# Films with (10-10) faces that contain ruthenium compared by surface energy and work function

Calculations with PBEsol in Quantum ESPRESSO supplied the surface energy and work function shown for the 10 films with (10-10) faces that contain ruthenium in this table.

```json
[
  {"crystal": "Ru(10-10)", "crystal structure": "hcp", "film": "11.7 Å", "surface energy (J/m²)": 3.4, "work function (eV)": 4.927},
  {"crystal": "TiNbAl2Ru4(10-10)", "crystal structure": "R-3m", "film": "6.2 Å", "surface energy (J/m²)": 3.0, "work function (eV)": 4.304},
  {"crystal": "TiNb3Al2Ru6(10-10)", "crystal structure": "P-3m1", "film": "3.8 Å", "surface energy (J/m²)": 2.9, "work function (eV)": 4.306},
  {"crystal": "NiRu(10-10)", "crystal structure": "R-3m", "film": "6.0 Å", "surface energy (J/m²)": 2.9, "work function (eV)": 4.908},
  {"crystal": "Al6Co2NiRu3(10-10)", "crystal structure": "P-3m1", "film": "10.7 Å", "surface energy (J/m²)": 2.9, "work function (eV)": 4.590},
  {"crystal": "ZrRu2(10-10)", "crystal structure": "P6_3/mmc", "film": "8.9 Å", "surface energy (J/m²)": 2.8, "work function (eV)": 3.968},
  {"crystal": "CuRu(10-10)", "crystal structure": "R-3m", "film": "4.5 Å", "surface energy (J/m²)": 2.5, "work function (eV)": 4.719},
  {"crystal": "NiRuSi(10-10)", "crystal structure": "P-62m", "film": "5.8 Å", "surface energy (J/m²)": 2.4, "work function (eV)": 5.097},
  {"crystal": "ZrRuAs(10-10)", "crystal structure": "P-62m", "film": "17.0 Å", "surface energy (J/m²)": 2.3, "work function (eV)": 3.731},
  {"crystal": "Ni2RuSi6(10-10)", "crystal structure": "P-3m1", "film": "6.7 Å", "surface energy (J/m²)": 1.6, "work function (eV)": 4.848}
]
```

Whatever the work function, the surface energy varies without any evident dependence on it in this set. The largest work function in the set belongs to NiRuSi(10-10) (5.097 eV), and the smallest belongs to ZrRuAs(10-10) (3.731 eV).